## Crystals of three elements and their density of states near the Fermi level and maximum atomic spin moment

The following table gives calculated values for the density of states near the Fermi level and maximum atomic spin moment of 19 crystals of three elements. All values come from LDA calculations performed in VASP 6.6.1.

<table>
<tr><th>crystal</th><th>structure</th><th>DOS within 0.2 eV of the Fermi level (states/eV per atom)</th><th>max. spin moment of an atom (μB)</th></tr>
<tr><td>Er2Al3Cu</td><td>R-3m</td><td>3.93</td><td>2.40</td></tr>
<tr><td>Ru6GeSn</td><td>R-3m</td><td>1.45</td><td>0.34</td></tr>
<tr><td>Al2Co3Ir3</td><td>P-6m2</td><td>1.40</td><td>0.50</td></tr>
<tr><td>Co5AgSn2</td><td>Pm</td><td>1.30</td><td>0.97</td></tr>
<tr><td>Co2NiCu</td><td>Cm</td><td>1.19</td><td>1.45</td></tr>
<tr><td>Cr2AlBi</td><td>P2_1</td><td>1.10</td><td>0.92</td></tr>
<tr><td>CoNiCu</td><td>P3m1</td><td>1.04</td><td>1.43</td></tr>
<tr><td>FeCo5Pd2</td><td>P3m1</td><td>1.02</td><td>2.42</td></tr>
<tr><td>Co5Pd2Pt</td><td>P3m1</td><td>0.97</td><td>1.70</td></tr>
<tr><td>CrNiAs</td><td>P-62m</td><td>0.94</td><td>1.19</td></tr>
<tr><td>Fe3Ni4Pt</td><td>I4/mmm</td><td>0.91</td><td>2.69</td></tr>
<tr><td>ZrCr4N5</td><td>I4/mmm</td><td>0.84</td><td>1.89</td></tr>
<tr><td>MnNiP</td><td>P-62m</td><td>0.76</td><td>1.98</td></tr>
<tr><td>Co3RuSi4</td><td>R3</td><td>0.73</td><td>0.09</td></tr>
<tr><td>TaCrC2</td><td>R-3m</td><td>0.71</td><td>0.57</td></tr>
<tr><td>Mn2ZnTe3</td><td>P-3m1</td><td>0.70</td><td>3.42</td></tr>
<tr><td>MnAl2Ni</td><td>P4/mmm</td><td>0.51</td><td>1.83</td></tr>
<tr><td>MnRhP4</td><td>P2/m</td><td>0.33</td><td>0.06</td></tr>
<tr><td>HfVO4</td><td>P-4m2</td><td>0.33</td><td>1.00</td></tr>
</table>

Among the crystals in the table, Mn2ZnTe3 has the largest maximum atomic spin moment, at 3.42 μB, while MnRhP4 has the smallest, at 0.06 μB. Within this set, the density of states near the Fermi level does not follow the maximum atomic spin moment in any recognizable way. For Er2Al3Cu the maximum atomic spin moment is 2.40 μB and for FeCo5Pd2 it is 2.42 μB, nearly the same value, but the density of states near the Fermi level is 3.93 states/eV per atom for the former and 1.02 states/eV per atom for the latter.